This table holds calculated defect formation energy and outward shift of the neighbours for 16 point defects in crystals that contain silicon. The method is LDA, and the program is the unnamed code.

```
crystal,crystal structure,defect,defect formation energy (eV),mean outward shift of neighbours (Å)
Si2Pb3C,I-4m2,"Pb-on-Si antisite, cell of 30 atoms",0.32,0.2
Si5GeN8,I-4,"Si vacancy (site 1 of 2), cell of 27 atoms",11.14,0.2
Si7Ge8Sn,F-43m,"Sn-on-Ge antisite (next to 3 Si and 1 Sn), cell of 32 atoms",0.63,0.1
Pd2Si,P-62m,"Pd-on-Si antisite (site 2 of 2), cell of 27 atoms",1.92,0.1
SiO2,P4_2/mnm,"Si vacancy, cell of 23 atoms",14.89,0.1
Si3GeSnC3,P3m1,"Ge-on-Si antisite (site 3 of 3), cell of 32 atoms",0.91,0.1
YIr2Si2,I4/mmm,"Si-on-Ir antisite, cell of 25 atoms",2.37,0.1
RuSi,P2_13,"Si-on-Ru antisite, cell of 32 atoms",0.63,0.0
Si3SnC4,P-43m,"Sn vacancy, cell of 63 atoms",5.71,0.0
Co4NiSi10,R-3m,"Ni-on-Si antisite (site 1 of 5), cell of 45 atoms",1.29,0.0
WMoSi4,Cmmm,"Si vacancy (next to 3 Mo, 5 Si and 2 W), cell of 47 atoms",2.92,0.0
NiPdSi,P-62m,"Ni-on-Pd antisite, cell of 27 atoms",0.41,-0.1
CeIr2Si2,P4/nmm,"Si vacancy (4-fold site), cell of 29 atoms",2.51,-0.2
NbSiC2,P6_3mc,"C-on-Si antisite, cell of 32 atoms",4.32,-0.2
SiSn,Cm,"Sn vacancy (site 4 of 4), cell of 31 atoms",1.25,-0.6
Si4GeSn3,P-43m,"Ge vacancy, cell of 31 atoms",1.97,-0.6
```

The highest defect formation energy belongs to the Si vacancy in SiO2 (14.89 eV), the lowest to the Pb-on-Si antisite in Si2Pb3C (0.32 eV). Sorting by defect formation energy leaves the outward shift of the neighbours without a clear pattern.

Defect energies are for neutral defects, with atoms exchanged with the pure elements.